## Computed volume per atom and minimum direct gap for crystals of space group Imma that contain oxygen

The table below lists the volume per atom and minimum direct gap of 9 crystals of space group Imma that contain oxygen, calculated at the LDA level with VASP 6.6.1.

```
crystal    volume per atom (Å³)  minimum direct gap (eV)
BaPbO3                     15.4                     0.43
RbVCrO6                    12.6                     0.97
Mg2PtO4                    10.8                     1.11
MgSn2O4                    13.4                     1.50
MgSi2O4                    10.3                     1.95
MgGe2O4                    11.2                     2.19
AlAgH2CO5                   9.5                     2.59
NaAlH2CO5                   9.3                     5.15
LiAlH2CO5                   8.7                     5.20
```

In general, a larger minimum direct gap goes along with a smaller volume per atom in this set. Not all pairs follow the trend. For MgSn2O4, the minimum direct gap is larger than for RbVCrO6 (1.50 eV against 0.97 eV), while the volume per atom of MgSn2O4 (13.4 Å³) is larger than that of RbVCrO6 (12.6 Å³). Replacing one element by its heavier group neighbour raises the volume per atom at each step of the series MgSi2O4 10.3 Å³, MgGe2O4 11.2 Å³, MgSn2O4 13.4 Å³. Of all entries, BaPbO3 shows the largest volume per atom, 15.4 Å³, and LiAlH2CO5 the smallest, 8.7 Å³. For the 3 crystals that contain carbon, the mean volume per atom amounts to 9.2 Å³, whereas the other crystals have a mean of 12.3 Å³.